**A survey of crystals that contain ruthenium by calculated longitudinal speed of sound, volume per atom, bulk modulus and elastic constant C11**

Listed below are 7 crystals that contain ruthenium, each with its longitudinal speed of sound, volume per atom, bulk modulus and elastic constant C11 as calculated with r2SCAN in VASP 6.6.1.

\begin{tabular}{lrrrrr}
\hline
crystal & structure & longitudinal speed of sound (km/s) & volume per atom (Å³) & bulk modulus (GPa) & C11 (GPa) \\
\hline
Al2Ru & I4/mmm & 7.7 & 13.721 & 185 & 326 \\
TiRu2Sn & Heusler & 6.2 & 15.297 & 228 & 393 \\
RuO2 & Pa-3 & 8.3 & 9.471 & 311 & 506 \\
Al4Co2RhRu & I4/mmm & 7.3 & 12.279 & 208 & 389 \\
BaRuO3 & cubic perovskite & 6.4 & 13.049 & 174 & 305 \\
TiTaRu2 & Heusler & 5.6 & 15.124 & 251 & 351 \\
NbRu & P4/mmm & 5.7 & 15.779 & 251 & 347 \\
\hline
\end{tabular}

Between BaRuO3 and RuO2 lies the full spread in bulk modulus, from 174 GPa to 311 GPa. In general, a higher elastic constant C11 goes together with a higher bulk modulus, though not in every case. An exception appears with Al4Co2RhRu and NbRu. Although Al4Co2RhRu has the higher elastic constant C11 (389 GPa against 347 GPa), its bulk modulus of 208 GPa is lower than the 251 GPa of NbRu.